## Computed density of states near the Fermi level, maximum atomic spin moment and change in volume per atom for a set of point defects in crystals that contain iron

We collect here the density of states near the Fermi level, maximum atomic spin moment and change in volume per atom of 10 point defects in crystals that contain iron. Each value was computed with r2SCAN using VASP.

| crystal | crystal structure | defect | DOS within 0.4 eV of the Fermi level (states/eV per atom) | max. spin moment of an atom (μB) | change in volume (%) |
|---|---|---|---|---|---|
| ThFe2 | cubic Laves | 12.5% Hf | 1.1 | 2.4 | -2.235 |
| Fe3Ni5Pt4 | Pmmm | 25% Zn | 0.6 | 3.4 | -1.638 |
| FeCO3 | R-3c | 12.5% B | 0.3 | 3.8 | -0.221 |
| MnFeNi2 | P4/mmm | 25% Cu | 0.6 | 3.7 | 0.704 |
| FePd3 | Cu3Au type | 25% Mn | 0.6 | 4.1 | 0.749 |
| Fe | bcc | 6.25% Zn | 0.7 | 2.7 | 0.774 |
| GaFe3 | Fm-3m | 12.5% Sn | 0.8 | 2.7 | 1.648 |
| Fe3Ge | Fm-3m | Sb-doped, cell of 32 atoms | 0.8 | 2.7 | 1.864 |
| MnFeCo3Ni3 | P4mm | 16.7% Pd | 0.7 | 3.5 | 3.151 |
| Ba2NbFeO6 | P4/mmm | 8.33% Cl | 0.2 | 3.8 | 10.443 |

Of the crystals listed, FePd3 with 25% Mn has the largest maximum atomic spin moment, at 4.1 μB. The smallest maximum atomic spin moment belongs to ThFe2 with 12.5% Hf, at 2.4 μB. Crystals with a higher density of states near the Fermi level tend to have a smaller maximum atomic spin moment. A counterexample is found in FePd3 with 25% Mn and FeCO3 with 12.5% B. With 0.6 states/eV per atom against 0.3 states/eV per atom, FePd3 with 25% Mn has the higher density of states near the Fermi level. With 4.1 μB against 3.8 μB, its maximum atomic spin moment is still larger than that of FeCO3 with 12.5% B.